For 8 boron-doped crystals that contain germanium we tabulate the change in volume per atom and distance to the site's neighbours. These are computed results, obtained with PET-OMat-S using UPET 0.3.1.

```
crystal   crystal structure                     defect  change in volume (%)  mean distance to neighbours (Å)
GeSiC2                P-4m2  B-doped, cell of 32 atoms                  1.63                             1.96
Si3GeC2              C222_1  B-doped, cell of 24 atoms                  1.53                             2.00
Si6Ge5C                Pmm2  B-doped, cell of 24 atoms                 -1.29                             1.98
Si4GeC3                  Pm  B-doped, cell of 32 atoms                 -2.34                             1.83
Si7Ge3                  R3m  B-doped, cell of 30 atoms                 -2.65                             2.14
SiGe                   P3m1  B-doped, cell of 32 atoms                 -2.68                             2.15
Si7Ge8Sn                 Cm  B-doped, cell of 32 atoms                 -2.70                             2.15
Si9Ge                   I-4  B-doped, cell of 30 atoms                 -2.82                             2.07
```

- The change in volume per atom and the distance to the site's neighbours tend to move in opposite directions: a larger change in volume per atom mostly goes with a smaller distance to the site's neighbours.
- Compare B-doped Si3GeC2 with B-doped Si4GeC3. The change in volume per atom is 1.53 % for B-doped Si3GeC2 and -2.34 % for B-doped Si4GeC3, so B-doped Si3GeC2 has the larger change in volume per atom, but its distance to the site's neighbours is larger: 2.00 Å against 1.83 Å.
- Of the crystals in the table, 4 contain carbon. Their change in volume per atom averages -0.12 %, against -2.71 % for the others.
- For the change in volume per atom, the extremes are B-doped GeSiC2 (1.63 %) and B-doped Si9Ge (-2.82 %), the former being the largest and the latter the smallest.